I calculated the band gaps of 8 crystals of space group Cm with PBE+D4, using CP2K, and collected the results in the following table. For the geometry, structures that had previously been relaxed with PBE+D3(BJ) were used. The mean atomic mass was not calculated in the runs. It was worked out from the chemical formula.

```
crystal    band gap (eV)  mean atomic mass (u)
HgPBr              0.000                103.82
BiSb3Te6           0.000                133.99
La2C2IBr           0.000                 84.77
In4TeSe2S          0.212                 97.11
GaIn3Se4           0.320                 91.26
In3Se2S            0.415                 89.08
Si2AsP             0.707                 40.52
As4Se3S3           0.751                 63.28
```

Crystals with a higher mean atomic mass tended to have a smaller band gap. In4TeSe2S and La2C2IBr went against this. With 97.11 u, In4TeSe2S had a higher mean atomic mass than La2C2IBr, which had 84.77 u. Even so, the band gap of In4TeSe2S, 0.212 eV, was larger than that of La2C2IBr, 0.000 eV.